The unnamed code was used to calculate lattice parameter a and Young's modulus at the r2SCAN level for 6 crystals with the Heusler structure that contain platinum, and the table reports the values obtained.

| crystal | a (Å) | Young's modulus (GPa) |
|---|---|---|
| Ti2NbPt | 6.3328 | 175.12 |
| Ti2VPt | 6.2411 | 186.98 |
| PtWGe2 | 6.2242 | 187.01 |
| TiAl2Pt | 6.2043 | 188.25 |
| Ti2CrPt | 6.1414 | 211.44 |
| Al2CoPt | 5.9435 | 236.90 |

The largest value of Young's modulus is found for Al2CoPt, the smallest for Ti2NbPt. The two values are 236.90 GPa and 175.12 GPa. In this table, Young's modulus and lattice parameter a order the crystals in exactly opposite ways.